Density and volume per atom of crystals of space group R3m

This section looks at 18 crystals of space group R3m. For each of them, the density and volume per atom were calculated with revPBE+D3(BJ), using SIESTA 5.4.2.

| crystal | density (g/cm³) | volume per atom (Å³) |
|---|---|---|
| GaInAs2 | 5.337 | 26.01 |
| MgSnN2 | 4.954 | 14.33 |
| MgHg4Te4Se | 7.043 | 33.39 |
| CaMgTeSe | 4.472 | 25.15 |
| SrMgTeSe | 4.814 | 27.47 |
| ZnAl2S4 | 3.120 | 18.82 |
| RbClO3 | 3.132 | 17.91 |
| ZnSiN2 | 4.838 | 10.42 |
| BeHg4Te4Se | 7.451 | 31.22 |
| GaInN2 | 6.403 | 13.78 |
| ZnHg4Te4Se | 7.419 | 32.62 |
| GaInP2 | 4.472 | 22.88 |
| MgGeN2 | 4.269 | 12.15 |
| BiSbTe2Se | 7.159 | 30.84 |
| CdHg4Te4Se | 7.413 | 33.69 |
| Ga2TeSe | 5.226 | 27.48 |
| GaInSb2 | 5.542 | 32.06 |
| RbIO3 | 4.454 | 19.41 |

The density and the volume per atom seem to follow each other: in most cases, a crystal with a higher density also has a larger volume per atom. GaInN2 departs from this tendency: its density is higher than that of CaMgTeSe (6.403 g/cm³ against 4.472 g/cm³), yet its volume per atom is smaller (13.78 Å³ against 25.15 Å³). ZnSiN2 and ZnAl2S4 also go against the tendency. Although ZnSiN2 has a higher density than ZnAl2S4, at 4.838 g/cm³ versus 3.120 g/cm³, the volume per atom of ZnSiN2 is smaller, with 10.42 Å³ against 18.82 Å³ for ZnAl2S4. Density follows directly from two quantities, the mean atomic mass and the volume per atom, as their ratio. For masses in u and volumes in Å³, the conversion to g/cm³ is a multiplication by 1.6605.